# Minimum optical phonon frequency and density for a set of crystals of space group P-6m2

For this exercise we computed the minimum optical phonon frequency and density of 18 crystals of space group P-6m2 with MACE-MPA-0, using MACE, and collected the results in the following table.

```
crystal	min. optical phonon at Γ (cm⁻¹)	density (g/cm³)
ZnCuO2	124.92	5.9
CoRu2Mo	98.87	10.9
TiMo2N3	73.78	7.8
LuGaIn2O6	59.54	7.2
PtRu7	59.26	13.3
Cr3Fe3Bi2	53.18	9.4
Ag2AuSn	40.85	10.9
Ag3Pd3Sn2	32.38	10.3
Ni3AgBi	27.38	9.9
Tl3ICl2	18.72	5.8
La4P2S3	-30.03	4.6
SrAlGe	-30.21	4.0
Cd4As2Se	-34.61	5.2
Gd2Se2S	-47.16	5.4
In6SiS	-55.01	5.1
La4P2Se3	-71.06	4.9
Na2LiNbO4	-79.98	3.4
ZnSiN2	-444.49	4.8
```

Of all the crystals here, PtRu7 has the highest density (13.3 g/cm³), while Na2LiNbO4 has the lowest (3.4 g/cm³). If you plot the density against the minimum optical phonon frequency, most points follow a rising trend, so a higher minimum optical phonon frequency usually means a higher density. You can see an exception in ZnCuO2 and Ag2AuSn: ZnCuO2 has the higher minimum optical phonon frequency of the two, 124.92 cm⁻¹ compared with 40.85 cm⁻¹, and still its density (5.9 g/cm³) is lower than that of Ag2AuSn (10.9 g/cm³). You will find one more exception when you look at LuGaIn2O6 and Ag3Pd3Sn2: the minimum optical phonon frequency of LuGaIn2O6 is higher, 59.54 cm⁻¹ against 32.38 cm⁻¹, while its density is still lower, 7.2 g/cm³ compared with 10.3 g/cm³. LuGaIn2O6 and PtRu7 have nearly equal minimum optical phonon frequencies, 59.54 cm⁻¹ and 59.26 cm⁻¹, yet quite different densities, 7.2 g/cm³ and 13.3 g/cm³. For the 3 crystals in the table that contain silver, the density averages 10.4 g/cm³. The other crystals have a mean density of 6.5 g/cm³. A negative number in this table of phonon frequencies does not describe a real vibration with a minus sign but an imaginary frequency, and its presence means the structure would not stay in this form.